The table below lists the change in volume per atom, distance to the site's neighbours and gap between filled and empty levels of 6 carbon-doped crystals that contain nitrogen. All values were calculated with PBE+D3(BJ) using VASP.

| crystal | crystal structure | defect | change in volume (%) | mean distance to neighbours (Å) | gap between filled and empty levels (eV) |
|---|---|---|---|---|---|
| InAlN2 | P3m1 | C-doped, cell of 48 atoms | 0.5 | 2.2215 | 0.000 |
| AlN | rock salt | C-doped, cell of 32 atoms | 1.1 | 2.0216 | 0.000 |
| Al3NO3 | R-3m | C-doped, cell of 28 atoms | 1.4 | 1.9605 | 0.000 |
| Ge3N4 | P6_3/m | C-doped, cell of 28 atoms | 1.2 | 1.9187 | 0.523 |
| Si3N4 | P6_3/m | C-doped, cell of 28 atoms | 1.4 | 1.8125 | 0.385 |
| AsPN2F4 | Cm | C-doped, cell of 24 atoms | 1.3 | 1.7826 | 1.044 |

The 3 crystals that contain aluminium have a mean gap between filled and empty levels of 0.000 eV, while the others average 0.651 eV. There is a tendency in the table for the gap between filled and empty levels to be smaller where the distance to the site's neighbours is larger. The tendency is not without exceptions. Compare C-doped Ge3N4 with C-doped Si3N4: the distance to the site's neighbours of C-doped Ge3N4, 1.9187 Å, is larger than the 1.8125 Å of C-doped Si3N4, and yet the gap between filled and empty levels of C-doped Ge3N4, 0.523 eV, is larger than that of C-doped Si3N4, 0.385 eV.